Calculated formation energy, volume per atom and net spin moment per atom of crystals of space group R-3m

The following table holds calculated formation energy, volume per atom and net spin moment per atom for 16 crystals of space group R-3m. The calculations used PBE+U and were run in VASP.

\begin{tabular}{lrrr}
\hline
crystal & formation energy (eV/atom) & volume per atom (Å³) & net moment per atom (μB) \\
\hline
GdCo12B6 & -0.348 & 9.93 & 0.0 \\
Na4CrNi3O8 & -1.564 & 10.35 & 0.4 \\
LiZn2Cr3O8 & -2.090 & 10.50 & 0.5 \\
FeCo3Ag4O8 & -0.944 & 10.98 & 0.3 \\
SrMnC2O6 & -2.297 & 12.71 & 0.0 \\
LaV5O12 & -2.440 & 12.98 & 0.2 \\
Ba3Mn10O17 & -2.221 & 13.19 & 1.4 \\
SrMn4O8 & -2.137 & 14.40 & 1.1 \\
K2MnSe2O6 & -1.771 & 16.31 & 0.0 \\
Cs2FeS2O8 & -1.969 & 17.03 & 0.0 \\
Eu3Pd6PtB2 & -0.634 & 17.64 & 1.8 \\
K2ZrFe3F12 & -3.110 & 17.75 & 0.2 \\
Cs4Mn3CoF12 & -2.904 & 17.80 & 0.1 \\
Gd4Ir9Ge5 & -0.690 & 17.81 & 1.6 \\
Eu5W2B6 & 0.039 & 19.55 & 3.0 \\
Eu4HfAl15 & -0.181 & 20.11 & 0.0 \\
\hline
\end{tabular}

The highest formation energy in the table belongs to Eu5W2B6, the lowest formation energy to K2ZrFe3F12. Knowing the formation energy of a crystal here says little about its net spin moment per atom.